VASP 6.6.1 calculations at the r2SCAN level were carried out for 18 point defects in crystals that contain oxygen, and the resulting maximum gap near the Fermi level and distance to the site's neighbours are tabulated below.

| crystal | crystal structure | defect | max. gap near the Fermi level (eV) | mean distance to neighbours (Å) |
|---|---|---|---|---|
| Mg2ZnO3 | P-6m2 | 25% Cu | 0.3 | 2.035 |
| Cu2PbO2 | C2/c | 25% Zn | 0.5 | 1.933 |
| ZnIn4CdO8 | F-43m | 6.25% N | 0.7 | 2.185 |
| Sr3SiO | Pnma | S-doped, cell of 40 atoms | 0.8 | 2.811 |
| ZnO | wurtzite | Ag-doped, cell of 36 atoms | 0.9 | 2.217 |
| NaO | P-62m | P-doped, cell of 36 atoms | 1.0 | 1.645 |
| KLaTi2O6 | P4/mmm | 8.33% N | 1.1 | 2.037 |
| B6O | R-3m | 25% N | 1.3 | 1.473 |
| MoPO5 | P4/n | 10% N | 1.4 | 1.654 |
| CaV2O6 | C2/m | Sn-doped, cell of 27 atoms | 1.7 | 2.007 |
| NaLiGeTeO6 | R3 | V-doped, cell of 40 atoms | 2.0 | 1.939 |
| GeSnO4 | P-42_1m | Ga-doped, cell of 24 atoms | 2.1 | 1.990 |
| Zr2HfTiO8 | I-4 | Sb-doped, cell of 48 atoms | 2.6 | 2.015 |
| Li2WSnO6 | R3 | Cd-doped, cell of 40 atoms | 3.1 | 2.151 |
| MgO | rock salt | 25% F | 3.7 | 2.182 |
| GeO2 | P4_12_12 | P-doped, cell of 24 atoms | 3.9 | 1.539 |
| LiTaO3 | R3c | Ca-doped, cell of 40 atoms | 3.9 | 2.389 |
| Zr3HfO8 | Amm2 | Y-doped, cell of 24 atoms | 4.6 | 2.292 |

The distance to the site's neighbours ranges from 1.473 Å for B6O with 25% N to 2.811 Å for S-doped Sr3SiO. For these crystals, the maximum gap near the Fermi level cannot be judged from the distance to the site's neighbours, as no clear trend is seen. The maximum gap near the Fermi level is 0.7 eV for ZnIn4CdO8 with 6.25% N and 3.1 eV for Cd-doped Li2WSnO6, a clear difference, even though the distance to the site's neighbours is almost the same (2.185 Å and 2.151 Å).